Here you will find calculated values of the distance to the site's neighbours, change in volume per atom and maximum atomic spin moment for 19 point defects in crystals that contain copper. The calculations were done with PBEsol in the unnamed plane-wave code.

```json
[
  {"crystal": "K5CuSb2", "crystal structure": "R-3m", "defect": "14.3% Pb, +1.2% biaxial strain in the (0001) plane", "mean distance to neighbours (Å)": 2.94, "change in volume (%)": 0.3, "max. spin moment of an atom (μB)": 0.14},
  {"crystal": "In4CuAg3Te8", "crystal structure": "P-4", "defect": "Zr-doped, cell of 32 atoms", "mean distance to neighbours (Å)": 2.78, "change in volume (%)": 0.2, "max. spin moment of an atom (μB)": 0.43},
  {"crystal": "MnCuSb", "crystal structure": "I-4m2", "defect": "Pb-doped, cell of 24 atoms", "mean distance to neighbours (Å)": 2.64, "change in volume (%)": 0.5, "max. spin moment of an atom (μB)": 3.79},
  {"crystal": "AlCoCuRu", "crystal structure": "I-4m2", "defect": "Ga-doped, cell of 32 atoms", "mean distance to neighbours (Å)": 2.61, "change in volume (%)": 0.7, "max. spin moment of an atom (μB)": 1.26},
  {"crystal": "Co2Cu", "crystal structure": "P2/m", "defect": "25% Pd", "mean distance to neighbours (Å)": 2.52, "change in volume (%)": 3.3, "max. spin moment of an atom (μB)": 1.72},
  {"crystal": "Co4Cu3", "crystal structure": "P3m1", "defect": "12.5% Ni", "mean distance to neighbours (Å)": 2.47, "change in volume (%)": 0.0, "max. spin moment of an atom (μB)": 1.65},
  {"crystal": "Cr4InCuSe8", "crystal structure": "F-43m", "defect": "As-doped, cell of 28 atoms", "mean distance to neighbours (Å)": 2.42, "change in volume (%)": -0.9, "max. spin moment of an atom (μB)": 2.89},
  {"crystal": "GaCuSe2", "crystal structure": "I-42d", "defect": "Ru-doped, cell of 40 atoms", "mean distance to neighbours (Å)": 2.42, "change in volume (%)": 0.7, "max. spin moment of an atom (μB)": 1.53},
  {"crystal": "InCuSe2", "crystal structure": "I-42d", "defect": "12.5% Fe", "mean distance to neighbours (Å)": 2.38, "change in volume (%)": 0.4, "max. spin moment of an atom (μB)": 2.67},
  {"crystal": "CuPb2TeO6", "crystal structure": "I4/m", "defect": "P-doped, cell of 50 atoms", "mean distance to neighbours (Å)": 2.31, "change in volume (%)": 4.3, "max. spin moment of an atom (μB)": 0.54},
  {"crystal": "Cu2ZnSnS4", "crystal structure": "I-4", "defect": "W-doped, cell of 32 atoms", "mean distance to neighbours (Å)": 2.30, "change in volume (%)": -1.3, "max. spin moment of an atom (μB)": 0.95},
  {"crystal": "Al2CuO4", "crystal structure": "spinel", "defect": "S-doped, cell of 28 atoms", "mean distance to neighbours (Å)": 2.28, "change in volume (%)": 3.5, "max. spin moment of an atom (μB)": 0.54},
  {"crystal": "Nb2Cu3O8", "crystal structure": "P-1", "defect": "F-doped, cell of 26 atoms", "mean distance to neighbours (Å)": 2.22, "change in volume (%)": 0.9, "max. spin moment of an atom (μB)": 0.58},
  {"crystal": "MnCu2SnS4", "crystal structure": "I-42m", "defect": "Ni-doped, cell of 32 atoms", "mean distance to neighbours (Å)": 2.19, "change in volume (%)": -1.0, "max. spin moment of an atom (μB)": 3.65},
  {"crystal": "AlIn2Cu3O6", "crystal structure": "C2/m", "defect": "Zn-doped, cell of 36 atoms", "mean distance to neighbours (Å)": 2.11, "change in volume (%)": -2.0, "max. spin moment of an atom (μB)": 0.10},
  {"crystal": "Cu2O", "crystal structure": "Pn-3m", "defect": "Mo-doped, cell of 48 atoms", "mean distance to neighbours (Å)": 2.06, "change in volume (%)": 1.1, "max. spin moment of an atom (μB)": 2.09},
  {"crystal": "Ga3InCu4O8", "crystal structure": "P2/m", "defect": "12.5% Pd", "mean distance to neighbours (Å)": 1.98, "change in volume (%)": 0.5, "max. spin moment of an atom (μB)": 0.25},
  {"crystal": "In2CuO4", "crystal structure": "spinel", "defect": "Co-doped, cell of 28 atoms", "mean distance to neighbours (Å)": 1.92, "change in volume (%)": -3.6, "max. spin moment of an atom (μB)": 0.63},
  {"crystal": "Na2Cu2TeO6", "crystal structure": "C2/m", "defect": "V-doped, cell of 44 atoms", "mean distance to neighbours (Å)": 1.91, "change in volume (%)": -1.9, "max. spin moment of an atom (μB)": 0.54}
]
```

In this table, the distance to the site's neighbours and the maximum atomic spin moment show no clear relation to each other.